**Calculated band gap and net spin moment per atom of crystals that contain oxygen**

For 8 crystals that contain oxygen, the band gap and net spin moment per atom were calculated with r2SCAN, using the unnamed plane-wave code. The values are collected below.

```
crystal,structure,band gap (eV),net moment per atom (μB)
CoSO4,Cmcm,1.577,0.500
Ti2NbVO8,Immm,0.262,0.167
MgMnW2O8,P2,1.624,0.417
Mg2ZnCuO4,Pm,0.000,0.125
V2Mn2O7,C2/m,0.544,0.909
PaBaO3,cubic perovskite,0.156,0.200
CrIn2TeO8,Cmmm,0.312,0.167
Mg5Cu2O7,C2/m,0.000,0.143
```

The largest net spin moment per atom in the set belongs to V2Mn2O7 at 0.909 μB, the smallest to Mg2ZnCuO4 at 0.125 μB. The net spin moment per atom and the band gap tend to go together. A larger net spin moment per atom usually comes with a larger band gap. Compare V2Mn2O7 and MgMnW2O8: the net spin moment per atom is 0.909 μB for V2Mn2O7 and 0.417 μB for MgMnW2O8, while the band gap is 0.544 eV and 1.624 eV. So here the larger net spin moment per atom goes with the smaller band gap.